**Computed ionisation energy, minimum direct gap and mean nearest-neighbour distance of films with (11-20) faces**

In the following table you will find 10 films with (11-20) faces together with their ionisation energy, minimum direct gap and mean nearest-neighbour distance. All of these numbers were calculated with r2SCAN+rVV10 in the unnamed plane-wave code.

```json
[
  {"crystal": "CaClF(11-20)", "crystal structure": "P6_3/mmc", "film": "7.9 Å", "ionisation energy (eV)": 7.35, "minimum direct gap (eV)": 6.12, "mean nearest-neighbour distance (Å)": 2.4072},
  {"crystal": "Zn2AsBr(11-20)", "crystal structure": "R3m", "film": "4.0 Å", "ionisation energy (eV)": 5.97, "minimum direct gap (eV)": 3.16, "mean nearest-neighbour distance (Å)": 2.3626},
  {"crystal": "MgZnO2(11-20)", "crystal structure": "R3m", "film": "4.8 Å", "ionisation energy (eV)": 5.62, "minimum direct gap (eV)": 2.40, "mean nearest-neighbour distance (Å)": 1.8875},
  {"crystal": "BaNiF6(11-20)", "crystal structure": "R-3m", "film": "3.7 Å", "ionisation energy (eV)": 8.69, "minimum direct gap (eV)": 2.17, "mean nearest-neighbour distance (Å)": 1.8942},
  {"crystal": "BeCdTeSe(11-20)", "crystal structure": "P3m1", "film": "12.5 Å", "ionisation energy (eV)": 5.74, "minimum direct gap (eV)": 2.05, "mean nearest-neighbour distance (Å)": 2.3555},
  {"crystal": "Al2PN(11-20)", "crystal structure": "P3m1", "film": "10.5 Å", "ionisation energy (eV)": 5.18, "minimum direct gap (eV)": 1.36, "mean nearest-neighbour distance (Å)": 1.9742},
  {"crystal": "SrCaCu2P2(11-20)", "crystal structure": "P-3m1", "film": "4.0 Å", "ionisation energy (eV)": 3.52, "minimum direct gap (eV)": 1.16, "mean nearest-neighbour distance (Å)": 2.4204},
  {"crystal": "Y2ScGaN4(11-20)", "crystal structure": "R3m", "film": "8.2 Å", "ionisation energy (eV)": 3.25, "minimum direct gap (eV)": 1.05, "mean nearest-neighbour distance (Å)": 2.1386},
  {"crystal": "Lu2Tl5Bi3Te10(11-20)", "crystal structure": "–", "film": "11 Å, Lu at the surface", "ionisation energy (eV)": 4.64, "minimum direct gap (eV)": 0.91, "mean nearest-neighbour distance (Å)": 3.0576},
  {"crystal": "Si3PbC4(11-20)", "crystal structure": "P3m1", "film": "6.5 Å", "ionisation energy (eV)": 4.55, "minimum direct gap (eV)": 0.57, "mean nearest-neighbour distance (Å)": 1.8019}
]
```

Of all the crystals here, Lu2Tl5Bi3Te10(11-20) has the largest mean nearest-neighbour distance (3.0576 Å), while Si3PbC4(11-20) has the smallest (1.8019 Å). There is no clear tendency linking the minimum direct gaps and the mean nearest-neighbour distances of these crystals.